# Films that contain oxygen compared by ionisation energy, band gap and electron affinity

The table lists the ionisation energy, band gap and electron affinity of 12 films that contain oxygen, all calculated with PW91 in SIESTA. The crystal structures were relaxed beforehand with PBEsol, a different method from the one used here.

\begin{tabular}{lrrrrr}
\hline
crystal & crystal structure & film & ionisation energy (eV) & band gap (eV) & electron affinity (eV) \\
\hline
Sc2O3(11-20) & R3m & 6.8 Å & 5.1 & 3.223 & 1.89 \\
MgZnO2(100) & Pmn2\_1 & 8.2 Å & 5.7 & 2.325 & 3.36 \\
ZrTiO4(110) & C2/m & 10.9 Å & 7.0 & 3.168 & 3.88 \\
V2O5(010) & Pmmn & 11.6 Å & 6.4 & 1.215 & 5.21 \\
In2Si2O7(110) & C2/m & 10.4 Å & 7.3 & 2.262 & 5.00 \\
LiAlO2(001) & P4\_12\_12 & 9.4 Å & 6.4 & 3.901 & 2.50 \\
Ta2O5(010) & Cmmm & 6.5 Å & 5.4 & 1.817 & 3.55 \\
In2O3(100) & C2/m & 5.8 Å & 6.4 & 0.836 & 5.52 \\
HfO2(001) & P2\_1/c & 5.2 Å & 7.0 & 4.290 & 2.67 \\
Li2NbSbO6(010) & Amm2 & 6.6 Å & 7.7 & 2.185 & 5.55 \\
ZrO2(100) & P4\_2/nmc & 7.2 Å & 5.8 & 3.419 & 2.40 \\
SnSiO4(110) & C222\_1 & 15.3 Å & 8.3 & 2.570 & 5.73 \\
\hline
\end{tabular}

A higher ionisation energy usually comes with a larger electron affinity here, with some exceptions. Compare LiAlO2(001) and Ta2O5(010). The ionisation energy of LiAlO2(001) is higher (6.4 eV against 5.4 eV), but its electron affinity is smaller (2.50 eV against 3.55 eV). The highest ionisation energy belongs to SnSiO4(110), at 8.3 eV, and the lowest ionisation energy to Sc2O3(11-20), at 5.1 eV.